**Films with (110) faces that contain arsenic compared by mean nearest-neighbour distance and surface energy**

SevenNet-l3i5 calculations in SevenNet gave the mean nearest-neighbour distance and surface energy listed here for 7 films with (110) faces that contain arsenic.

| crystal | crystal structure | film | mean nearest-neighbour distance (Å) | surface energy (J/m²) |
|---|---|---|---|---|
| YAsO4(110) | I4_1/amd | 10.0 Å | 1.818 | 0.779 |
| BAs(110) | zinc blende | 11.9 Å | 2.052 | 1.015 |
| GaAs(110) | zinc blende | 8.1 Å | 2.457 | 0.548 |
| CdGeAs2(110) | I-42d | 8.4 Å | 2.496 | 0.435 |
| CdSnAs2(110) | I-42d | 6.5 Å | 2.639 | 0.411 |
| InAs(110) | zinc blende | 10.7 Å | 2.667 | 0.427 |
| CaYAsS(110) | P4/mmm | 5.7 Å | 2.815 | 0.530 |

Of all entries, CaYAsS(110) has the largest mean nearest-neighbour distance, at 2.815 Å, while YAsO4(110) has the smallest, at 1.818 Å. In most pairs of crystals, the one with the larger mean nearest-neighbour distance has the lower surface energy. The trend fails for CaYAsS(110) against CdSnAs2(110). With the larger mean nearest-neighbour distance (2.815 Å against 2.639 Å), CaYAsS(110) has the higher surface energy (0.530 J/m² against 0.411 J/m²).